## Crystals of space group Cm: density and mean nearest-neighbour distance

For 17 crystals of space group Cm, the density and mean nearest-neighbour distance were calculated with PET-OMat-S in UPET and collected in the table below. Mean atomic masses were taken from the formulas, not from the calculations.

```
crystal       density (g/cm³)  mean atomic mass (u)  mean nearest-neighbour distance (Å)
Pb7Te3Se3S               7.78                 150.2                                3.050
LuZr                     8.52                 133.1                                3.204
SiSnPb                   6.03                 118.0                                2.581
Ge2Sb2Te3Se2             5.57                 103.3                                2.749
NbW2SiGe5               10.13                  94.6                                2.696
ZrTa2Co8Ir              12.17                  93.1                                2.564
Al4GaSb5                 4.33                  78.6                                2.695
Ga2In2As3P               4.99                  78.1                                2.517
HfIn2WO7                 6.81                  64.0                                2.001
B2SbAs                   5.60                  54.6                                2.140
W3MoO12                  6.06                  52.5                                1.852
Al3Ga2InAsP5             3.53                  47.1                                2.407
Al6SbAsP4                2.95                  40.2                                2.413
Al5InP6                  2.78                  36.3                                2.391
YSc4GaN6                 4.91                  35.2                                2.200
Al4GaInN6                4.48                  31.4                                1.922
ZrTi3O8                  3.87                  30.2                                1.887
```

At the two ends of the range of mean nearest-neighbour distance stood LuZr with 3.204 Å and W3MoO12 with 1.852 Å. Where the mean atomic mass was higher, the mean nearest-neighbour distance was mostly larger too. An example that did not follow was HfIn2WO7 against Al6SbAsP4. The mean atomic mass was 64.0 u for HfIn2WO7 and 40.2 u for Al6SbAsP4, yet the mean nearest-neighbour distance of HfIn2WO7 (2.001 Å) was smaller than that of Al6SbAsP4 (2.413 Å).